## Table of lattice parameters a for crystals with the zinc-blende structure

We calculate the lattice parameters a of 13 crystals with the zinc-blende structure with PBE in GPAW, and the table below gives the results. We add the mean atomic mass from the formula. It is not a result of the calculations.

| crystal | a (Å) | mean atomic mass (u) |
|---|---|---|
| HgTe | 6.65 | 164 |
| SmS | 6.49 | 91 |
| GaSb | 6.22 | 96 |
| HgS | 6.01 | 116 |
| MgSe | 5.99 | 52 |
| CdS | 5.92 | 72 |
| BeTe | 5.67 | 68 |
| GaF | 5.61 | 44 |
| AlCu | 5.56 | 45 |
| GaP | 5.54 | 50 |
| ZnS | 5.44 | 49 |
| BeS | 4.89 | 21 |
| SiC | 4.39 | 20 |

The lattice parameter a ranges from 4.39 Å for SiC to 6.65 Å for HgTe. In most cases, a larger lattice parameter a goes with a higher mean atomic mass. SmS and HgS go against this tendency. The lattice parameter a of SmS is larger (6.49 Å against 6.01 Å), yet its mean atomic mass is lower (91 u against 116 u). Likewise, GaF shows the larger lattice parameter a (5.61 Å, compared with 5.54 Å for GaP), while its mean atomic mass is lower: 44 u against 50 u for GaP.